The table lists the density and volume per atom of 12 crystals of space group Cm, calculated with PET-OMat-S in UPET. Mean atomic mass comes from the formula alone, not from the calculations.

| crystal | mean atomic mass (u) | density (g/cm³) | volume per atom (Å³) |
|---|---|---|---|
| TaNb4VC2N4 | 57 | 8.687 | 10.89 |
| ScAl7N8 | 22 | 3.241 | 11.08 |
| Al2Ga2InN5 | 38 | 5.217 | 12.04 |
| Ta4Co6CuRu | 104 | 13.046 | 13.17 |
| WMoSi3Ge | 73 | 8.605 | 14.04 |
| CoNiPt6Si4Ge4 | 106 | 11.532 | 15.22 |
| Al2In2BP5 | 45 | 3.618 | 20.62 |
| Al3GaAsP3 | 40 | 3.073 | 21.52 |
| ZnCdSe2 | 84 | 5.229 | 26.65 |
| Al3Ga2Sb5 | 83 | 4.566 | 30.15 |
| In4SbAs3 | 101 | 5.331 | 31.37 |
| Cd3HgTe4 | 131 | 5.958 | 36.52 |

Density ranges from 3.073 g/cm³ for Al3GaAsP3 to 13.046 g/cm³ for Ta4Co6CuRu. Where the mean atomic mass is higher, the density is mostly higher too. ZnCdSe2 goes against this: its mean atomic mass is higher than that of TaNb4VC2N4 (84 u against 57 u), yet its density is lower (5.229 g/cm³ against 8.687 g/cm³). Although the atoms of ZnCdSe2 are heavier, it is less dense than TaNb4VC2N4, since each atom occupies more volume, 26.65 Å³ against 10.89 Å³. These results say nothing about whether all the crystals can be made, and some are purely hypothetical.